This table contains volume per atom and density of 8 crystals of four elements. The values come from PET-OMAD-S calculations run in UPET. Mean atomic masses are derived from the formulas, not from the calculations.

| crystal | structure | mean atomic mass (u) | volume per atom (Å³) | density (g/cm³) |
|---|---|---|---|---|
| KSn2PCl6 | P4/mmm | 52 | 29.7 | 2.9 |
| Mg2ZnCdS4 | Pm | 44 | 22.2 | 3.3 |
| SrLi3GaTe4 | P-43m | 77 | 30.8 | 4.1 |
| ZnGeAsP | R3m | 61 | 21.1 | 4.8 |
| Ga2InBi2As | Cm | 125 | 30.2 | 6.8 |
| TaMoCN | P-6m2 | 76 | 12.1 | 10.4 |
| CuAgPdBi | P3m1 | 122 | 18.4 | 11.0 |
| Hf5W3Si6Ge2 | Pmm2 | 110 | 16.5 | 11.0 |

Crystals with a larger volume per atom tend to have a lower density. The tendency does not hold for SrLi3GaTe4 compared with KSn2PCl6. With volume per atom values of 30.8 Å³ and 29.7 Å³, their densities are 4.1 g/cm³ and 2.9 g/cm³, so the density of SrLi3GaTe4 is higher.

The higher density of SrLi3GaTe4 compared with KSn2PCl6 comes from atomic mass alone. Its atoms average 77 u, those of KSn2PCl6 52 u, which more than compensates for the larger volume per atom in SrLi3GaTe4. Of all entries, SrLi3GaTe4 shows the largest volume per atom (30.8 Å³) and TaMoCN the smallest (12.1 Å³).